Calculated work function and surface energy of films with (001) faces

The table lists the work function and surface energy of 10 films with (001) faces, calculated with PBEsol in the unnamed code.

```json
[
  {"crystal": "SrSi2(001)", "crystal structure": "P4_332", "film": "8.1 Å", "work function (eV)": 3.63, "surface energy (J/m²)": 1.0},
  {"crystal": "Ag(001)", "crystal structure": "fcc", "film": "10.3 Å", "work function (eV)": 4.32, "surface energy (J/m²)": 1.1},
  {"crystal": "LaAs(001)", "crystal structure": "rock salt", "film": "6.1 Å", "work function (eV)": 3.64, "surface energy (J/m²)": 0.6},
  {"crystal": "MnSi(001)", "crystal structure": "P2_13", "film": "11.2 Å", "work function (eV)": 4.36, "surface energy (J/m²)": 2.5},
  {"crystal": "HfPtSi(001)", "crystal structure": "Pnma", "film": "18.7 Å", "work function (eV)": 4.25, "surface energy (J/m²)": 2.6},
  {"crystal": "PdGe(001)", "crystal structure": "Pnma", "film": "12.4 Å", "work function (eV)": 4.53, "surface energy (J/m²)": 1.4},
  {"crystal": "LaRhO3(001)", "crystal structure": "Pnma", "film": "8.1 Å", "work function (eV)": 4.22, "surface energy (J/m²)": 1.5},
  {"crystal": "YbTe(001)", "crystal structure": "rock salt", "film": "9.3 Å", "work function (eV)": 3.00, "surface energy (J/m²)": 0.5},
  {"crystal": "RhGe(001)", "crystal structure": "P2_13", "film": "7.3 Å", "work function (eV)": 4.63, "surface energy (J/m²)": 1.4},
  {"crystal": "OsSi(001)", "crystal structure": "P2_13", "film": "7.1 Å", "work function (eV)": 4.93, "surface energy (J/m²)": 2.9}
]
```

Work function ranges from 3.00 eV for YbTe(001) to 4.93 eV for OsSi(001). The tendency is clear but not strict: a higher surface energy usually means a larger work function. Compare HfPtSi(001) with RhGe(001): surface energy 2.6 J/m² against 1.4 J/m², work function 4.25 eV against 4.63 eV. The surface energy of HfPtSi(001) is higher, yet its work function is smaller.